### Films that contain bismuth: mean nearest-neighbour distance and surface energy

Listed here are 14 films that contain bismuth together with their mean nearest-neighbour distance and surface energy. The calculations used MACE-MPA-0 as implemented in MACE.

```
crystal            crystal structure    film  mean nearest-neighbour distance (Å)  surface energy (J/m²)
Li2ScBiS4(010)                  C2/m   3.8 Å                                 2.40                   0.37
LuPtBi(110)             half-Heusler   9.4 Å                                 2.79                   0.90
CeCuBi(110)             half-Heusler   4.8 Å                                 2.92                   0.73
NaBiS2(11-20)                   R-3m   8.0 Å                                 2.64                   0.36
Hf4BiAsP2(11-20)               P-6m2   9.3 Å                                 2.59                   1.47
BiS2(001)                       C2/m  22.0 Å                                 2.43                   0.12
LiBi2(010)                      Cmcm  15.3 Å                                 3.21                   0.44
Li2NbBiO6(11-20)                 R-3   5.3 Å                                 1.96                   0.67
GeBi2Te2S2(10-11)               R-3m  10.6 Å                                 2.65                  −0.06
GaBi(110)                zinc blende   4.5 Å                                 2.75                   0.27
NiPdBi2(11-20)                 P-3m1   4.2 Å                                 2.62                   0.55
Ce2BiO2(101)                  I4/mmm   7.7 Å                                 2.46                   0.73
In2Ni3Bi2(001)                  C2/m   5.1 Å                                 2.64                   0.30
Lu2BiP(11-20)                   R-3m   8.0 Å                                 2.80                   0.99
```

Mean nearest-neighbour distance ranges from 1.96 Å for Li2NbBiO6(11-20) up to 3.21 Å for LiBi2(010). Sorting the table by mean nearest-neighbour distance leaves the surface energy without any clear pattern.